# Computed values of formation energy, mean nearest-neighbour distance and bulk modulus across crystals that contain tellurium

The table below lists the formation energy, mean nearest-neighbour distance and bulk modulus of 12 crystals that contain tellurium, calculated with LDA in SIESTA.

| crystal | formation energy (eV/atom) | mean nearest-neighbour distance (Å) | bulk modulus (GPa) |
|---|---|---|---|
| Sc2Te2Se (R3m) | -1.39 | 2.75 | 38.9 |
| LiYTe2 (R-3m) | -1.37 | 2.98 | 39.9 |
| Ga2TeSe (R3m) | -0.41 | 2.48 | 32.7 |
| MgCdHgTe3 (P3m1) | -0.41 | 2.78 | 45.5 |
| GaInTeSe (P-6m2) | -0.41 | 2.59 | 32.3 |
| Cd3Te2Se (Imm2) | -0.37 | 2.67 | 49.8 |
| InTe (I4/mcm) | -0.26 | 2.99 | 30.0 |
| ZnCdHg2Te4 (P-42m) | -0.15 | 2.71 | 48.2 |
| InTe (CsCl type) | -0.11 | 3.28 | 49.1 |
| CuPbTeS (R3m) | -0.08 | 2.40 | 52.9 |
| TlCuTe2 (I-42d) | 0.02 | 2.63 | 49.0 |
| FeCoTe2 (P-4m2) | 0.07 | 2.45 | 50.8 |

No crystal in the table exceeds the formation energy of FeCoTe2, which is 0.07 eV/atom, and none falls below that of Sc2Te2Se, which is -1.39 eV/atom. As a rule, the crystals whose bulk modulus is higher are also those whose formation energy is higher. The tendency is not without exceptions.

Not every pair follows the trend, however. LiYTe2 has a higher bulk modulus than InTe (I4/mcm), with 39.9 GPa compared with 30.0 GPa, but its formation energy of -1.37 eV/atom is lower than the -0.26 eV/atom of InTe (I4/mcm). The tendency likewise fails for Sc2Te2Se relative to GaInTeSe. With values of 38.9 GPa and 32.3 GPa, the bulk modulus of Sc2Te2Se is higher, whereas its formation energy (-1.39 eV/atom) is lower than that of GaInTeSe (-0.41 eV/atom).